**Crystals that contain chromium: formation energy and net spin moment per atom from calculation**

Using PBEsol as implemented in SIESTA, we computed the formation energy and net spin moment per atom of 20 crystals that contain chromium, and the table shows them side by side. Unlike the other columns, the mean atomic mass comes straight from the formula rather than from the calculations.

| crystal | structure | mean atomic mass (u) | formation energy (eV/atom) | net moment per atom (μB) |
|---|---|---|---|---|
| LiCrO2 | C2/m | 22.7 | -2.229 | 0.000 |
| NbCrAs2Cl2 | P2/m | 60.9 | -0.585 | 0.000 |
| CrFeAuPt | Pmm2 | 125.0 | -0.041 | 0.000 |
| Ti3CrCu2S8 | R-3m | 41.4 | -1.219 | 0.191 |
| Cs3Ti2CrF12 | Amm2 | 43.0 | -3.240 | 0.278 |
| ScCrInC | P-6m2 | 55.9 | -0.319 | 0.351 |
| TiCr4C5 | R-3m | 31.6 | -0.155 | 0.421 |
| ZrCrN2 | R-3m | 42.8 | -1.495 | 0.506 |
| Y2Cr2S3O3 | P-4m2 | 42.6 | -1.966 | 0.586 |
| CrPtO2 | R-3m | 69.8 | -1.407 | 0.732 |
| Cr4InAuS8 | F-43m | 55.4 | -0.765 | 0.847 |
| Cr4InAuSe8 | F-43m | 82.3 | -0.439 | 0.850 |
| Cr2CdTe4 | spinel | 103.8 | -0.152 | 0.856 |
| Cr3Fe3Sn2 | Amm2 | 70.1 | 0.209 | 0.879 |
| TiCr3N4 | Pm-3m | 32.5 | -1.113 | 0.933 |
| Cr5Te8 | C2/m | 98.5 | -0.135 | 1.101 |
| CrP | zinc blende | 41.5 | 0.155 | 1.165 |
| VCr2O4 | spinel | 31.3 | -1.969 | 1.264 |
| CrP | rock salt | 41.5 | -0.187 | 1.313 |
| VMnCr4O8 | F-43m | 31.6 | -1.947 | 1.375 |

As far as this table goes, formation energy and net spin moment per atom appear unrelated. With formation energies of -1.966 eV/atom and -1.969 eV/atom, Y2Cr2S3O3 and VCr2O4 are almost level in formation energy, but not in net spin moment per atom, where they reach 0.586 μB and 1.264 μB.